## Table of volume per atom, c-axis phonon-limited resistivity at 300 K, c-axis product of resistivity and mean free path and Drude plasma energy for elemental crystals

This entry gives the calculated volume per atom, c-axis phonon-limited resistivity at 300 K, c-axis product of resistivity and mean free path and Drude plasma energy for 8 elemental crystals, obtained with r2SCAN in the unnamed code.

```
crystal        volume per atom (Å³)  c-axis phonon-limited resistivity at 300 K (μΩ cm)  c-axis product of resistivity and mean free path (×10⁻¹⁶ Ω m²)  Drude plasma energy (eV)
Ru (hcp)                      13.49                                                 5.5                                                             3.8                      8.99
Os (hcp)                      14.01                                                 5.7                                                             4.3                      8.62
Ir (hcp)                      14.26                                                 6.5                                                             2.7                      9.44
Pd (R-3m)                     14.96                                                24.0                                                             8.1                      6.11
Au (I4/mmm)                   17.54                                                 2.9                                                             8.6                      9.14
Au (R-3m)                     17.55                                                 3.8                                                             9.1                      9.00
Cd (P6_3/mmc)                 21.80                                                15.8                                                            11.1                      8.09
Hf (hcp)                      22.34                                                26.4                                                            12.2                      4.29
```

The c-axis product of resistivity and mean free path and the volume per atom mostly rise together: a larger c-axis product of resistivity and mean free path usually comes with a larger volume per atom. One exception involves Ru and Ir. The c-axis product of resistivity and mean free path of Ru (3.8 ×10⁻¹⁶ Ω m²) exceeds that of Ir (2.7 ×10⁻¹⁶ Ω m²), while its volume per atom (13.49 Å³) is smaller than that of Ir (14.26 Å³).